The table below lists the mean nearest-neighbour distance and maximum zone-centre phonon frequency without LO shift of 12 crystals of space group Pnnm. All values were calculated with PBEsol in VASP.

| crystal | mean nearest-neighbour distance (Å) | max. phonon at Γ, no LO shift (cm⁻¹) |
|---|---|---|
| SrCl2 | 2.87 | 229.81 |
| CaCl2 | 2.72 | 246.36 |
| MoTe2 | 2.66 | 233.53 |
| InSe | 2.65 | 222.95 |
| CoTe2 | 2.54 | 231.74 |
| MgCl2 | 2.48 | 318.64 |
| ZnCl2 | 2.39 | 299.69 |
| CaF2 | 2.24 | 429.49 |
| MgGe2B2 | 2.12 | 721.01 |
| MgSi2B2 | 2.09 | 746.92 |
| CoB4 | 1.77 | 915.88 |
| AlH3 | 1.71 | 2024.23 |

- The mean nearest-neighbour distance was largest for SrCl2, at 2.87 Å, and smallest for AlH3, at 1.71 Å.
- The mean nearest-neighbour distance and the maximum zone-centre phonon frequency without LO shift tended to move in opposite directions: where the mean nearest-neighbour distance was larger, the maximum zone-centre phonon frequency without LO shift was usually lower.
- This did not hold for CaCl2 and InSe. The mean nearest-neighbour distance of CaCl2, 2.72 Å, exceeded that of InSe, 2.65 Å, but the maximum zone-centre phonon frequency without LO shift of CaCl2 was higher, at 246.36 cm⁻¹ against 222.95 cm⁻¹.
- For the series MgCl2 2.48 Å, CaCl2 2.72 Å, SrCl2 2.87 Å, which differed only in one element taken from successive periods of the same group, the mean nearest-neighbour distance increased each time.